The refractive index, formation energy and static permittivity of crystals that contain oxygen

This table gives the refractive index, formation energy and static permittivity of 9 crystals that contain oxygen. The figures were calculated, using LDA within VASP 6.6.1.

```
crystal  structure  long-wavelength refractive index  formation energy (eV/atom)  static relative permittivity
CaTiO3      I4/mcm                               2.5                       -3.58                           196
ScTaO4       I-4m2                               2.2                       -3.56                            26
YScO3          R3c                               2.1                       -3.96                            17
YClO        P4/nmm                               2.1                       -3.48                            15
TeO3          R-3c                               2.3                       -1.23                            14
HfSiO4       I-4m2                               2.0                       -3.37                            13
GeO2        rutile                               2.1                       -2.06                            13
AlGaO3         R3c                               1.9                       -2.87                            12
LiAlO2        R-3m                               1.7                       -2.89                            11
```

Of the crystals listed, TeO3 has the highest formation energy (-1.23 eV/atom) and YScO3 the lowest (-3.96 eV/atom). The static permittivity and the formation energy tend to move in opposite directions: a higher static permittivity mostly goes with a lower formation energy. Compare TeO3 with LiAlO2. The static permittivity is 14 for TeO3 and 11 for LiAlO2, so TeO3 has the higher static permittivity, but its formation energy is higher: -1.23 eV/atom against -2.89 eV/atom.